Using GPAW with HSE06@PBE, we calculated the ionisation energy and band gap of 11 films with (11-20) faces. The results are tabulated here. The structures used here come from relaxations with PBEsol.

| crystal | crystal structure | film | ionisation energy (eV) | band gap (eV) |
|---|---|---|---|---|
| GaAlAs2(11-20) | R3m | 10.1 Å | 5.49 | 1.352 |
| GaAlSb2(11-20) | P3m1 | 8.7 Å | 5.17 | 1.439 |
| Al2AsP(11-20) | R3m | 17.8 Å | 5.88 | 1.656 |
| SiSn(11-20) | P3m1 | 8.5 Å, H-capped | 4.94 | 1.774 |
| Ga2AsP(11-20) | P3m1 | 9.8 Å | 5.60 | 1.970 |
| CdPbS2(11-20) | R-3m | 8.0 Å | 5.32 | 2.021 |
| Mg2AsI(11-20) | R3m | 6.6 Å | 5.36 | 2.086 |
| CdHgS2(11-20) | P3m1 | 6.2 Å | 6.54 | 2.537 |
| MgZnTe2(11-20) | P3m1 | 8.8 Å | 6.08 | 3.068 |
| Al2O3(11-20) | R-3c | 9.5 Å | 8.29 | 5.043 |
| Na3YCl6(11-20) | R-3 | 10.5 Å | 8.05 | 5.929 |

With 5.929 eV, the band gap of Na3YCl6(11-20) is the largest in the set. At the other end, GaAlAs2(11-20) has 1.352 eV. In general, ionisation energy and band gap rise together in this set. An exception is GaAlAs2(11-20), whose ionisation energy of 5.49 eV exceeds that of SiSn(11-20) (4.94 eV), yet whose band gap (1.352 eV) is smaller than that of SiSn(11-20) (1.774 eV). A mean band gap of 1.587 eV is found for the 3 crystals that contain gallium. The remaining crystals average 3.014 eV.